## Results for crystals of space group P3m1: calculated maximum atomic spin moment, degree of spin polarisation near the Fermi level and Fermi velocity

For each of 10 crystals of space group P3m1, the maximum atomic spin moment, degree of spin polarisation near the Fermi level and Fermi velocity given in the table were obtained from LDA calculations carried out with GPAW 26.7.0. The crystal structures used in these calculations had previously been relaxed with PBE.

| crystal | max. spin moment of an atom (μB) | degree of spin polarisation (%) | mean Fermi velocity (×10⁵ m/s) |
|---|---|---|---|
| CoCuSe2 | 0.82 | 15 | 3.187 |
| NbCrN2 | 1.36 | 12 | 2.971 |
| CoCu | 1.62 | 45 | 4.166 |
| CoRh | 1.66 | 9 | 2.881 |
| Co2NiRh | 1.73 | 33 | 2.662 |
| CoPd | 1.84 | 58 | 3.329 |
| MnCoNi | 1.99 | 21 | 1.834 |
| FeCo2Ni | 2.31 | 50 | 2.939 |
| MnCoPt | 2.92 | 15 | 2.301 |
| MnCoPd | 3.13 | 36 | 2.018 |

With a Fermi velocity of 4.166 ×10⁵ m/s, CoCu stands at the top of the set. MnCoNi stands at the bottom, with 1.834 ×10⁵ m/s. On the whole, a higher Fermi velocity is accompanied by a smaller maximum atomic spin moment. CoCu and CoCuSe2 go against this tendency. CoCu has the higher Fermi velocity of the two (4.166 ×10⁵ m/s against 3.187 ×10⁵ m/s). Yet its maximum atomic spin moment is larger: 1.62 μB against 0.82 μB. For NbCrN2 the Fermi velocity is 2.971 ×10⁵ m/s, for FeCo2Ni it is 2.939 ×10⁵ m/s, practically the same. Their maximum atomic spin moment, however, is 1.36 μB and 2.31 μB respectively. Taking separately the 3 crystals that contain manganese, one finds a mean Fermi velocity of 2.051 ×10⁵ m/s for them and of 3.162 ×10⁵ m/s for the rest.